# Computed maximum gap near the Fermi level, maximum atomic spin moment, change in volume per atom and distance to the site's neighbours for point defects in crystals that contain chlorine

We worked through 13 point defects in crystals that contain chlorine in VASP, computing the maximum gap near the Fermi level, maximum atomic spin moment, change in volume per atom and distance to the site's neighbours of each with PBE, and the results went into the table below.

```
crystal,crystal structure,defect,max. gap near the Fermi level (eV),max. spin moment of an atom (μB),change in volume (%),mean distance to neighbours (Å)
MnNiCl4,Cmmm,"Au-doped, cell of 24 atoms",0.3,4.256,3.13,2.61
CoCl2,I-42d,"Bi-doped, cell of 30 atoms",0.7,2.326,4.35,2.65
FePCl,Pmn2_1,12.5% S,0.3,0.593,-2.84,2.32
K2PdCl6,Fm-3m,16.7% S,0.2,0.504,-1.26,2.30
BaSrCl2F2,Imma,"S-doped, cell of 24 atoms",4.0,0.498,0.46,3.22
K4NaCl5,R-3m,"Se-doped, cell of 30 atoms",3.5,0.497,1.49,3.30
CaClF,Pmmn,"12.5% Se, +1.2% biaxial strain in the (100) plane",3.8,0.487,0.89,3.22
CsRb3ICl3,Pm-3m,"Se-doped, cell of 32 atoms",3.6,0.486,-1.36,3.43
Na2HCl,C2/m,"S-doped, +0.5% biaxial strain in the (10-10) plane, cell of 36 atoms",3.5,0.462,0.70,2.82
SrCl2,fluorite,12.5% Se,3.7,0.456,2.25,3.13
CaH2CClO3,C2/m,"Te-doped, cell of 32 atoms",1.7,0.429,3.71,2.36
CaHCl,P6_3/mmc,"Te-doped, cell of 24 atoms",3.2,0.307,4.05,3.13
Na4AgCl5,Immm,"Te-doped, cell of 30 atoms",2.1,0.274,3.14,2.97
```

Crystals whose distance to the site's neighbours was larger usually had a maximum gap near the Fermi level that was larger as well, with some exceptions. Take Se-doped K4NaCl5 and SrCl2 with 12.5% Se. Se-doped K4NaCl5 had a larger distance to the site's neighbours (3.30 Å vs. 3.13 Å) but a smaller maximum gap near the Fermi level (3.5 eV vs. 3.7 eV), which went against the trend. The largest distance to the site's neighbours in the table belonged to Se-doped CsRb3ICl3 (3.43 Å), and the smallest distance to the site's neighbours belonged to K2PdCl6 with 16.7% S (2.30 Å).